### Results for crystals of space group P4/mmm that contain sulfur: density, lattice parameter a and formation energy

We computed the density, lattice parameter a and formation energy of 8 crystals of space group P4/mmm that contain sulfur at the revTPSS level in VASP, and the table gathers the values. We include the mean atomic mass for reference. It is obtained from the formula, not computed.

| crystal | density (g/cm³) | a (Å) | mean atomic mass (u) | formation energy (eV/atom) |
|---|---|---|---|---|
| Pb4TeSe2S | 8.008 | 4.389 | 143 | -0.499 |
| Pb2SeS | 7.795 | 4.294 | 131 | -0.541 |
| SnPbTeS | 6.807 | 4.389 | 121 | -0.326 |
| Sn4Se3S | 5.918 | 4.189 | 93 | -0.482 |
| Sn2SeS | 5.641 | 4.172 | 87 | -0.466 |
| Cd2SeS | 6.450 | 3.942 | 84 | -0.497 |
| Ge4TeSe2S | 5.592 | 4.008 | 76 | -0.176 |
| Ge2SeS | 5.179 | 3.873 | 64 | -0.229 |

The density and the formation energy largely run against each other here: a higher density usually comes with a lower formation energy. One exception is given by SnPbTeS and Sn4Se3S: the density is higher for SnPbTeS (6.807 g/cm³) than for Sn4Se3S (5.918 g/cm³), while the formation energy is higher for SnPbTeS (-0.326 eV/atom) than for Sn4Se3S (-0.482 eV/atom).

The calculations do not establish that every crystal in this set can be made. Some exist only on paper.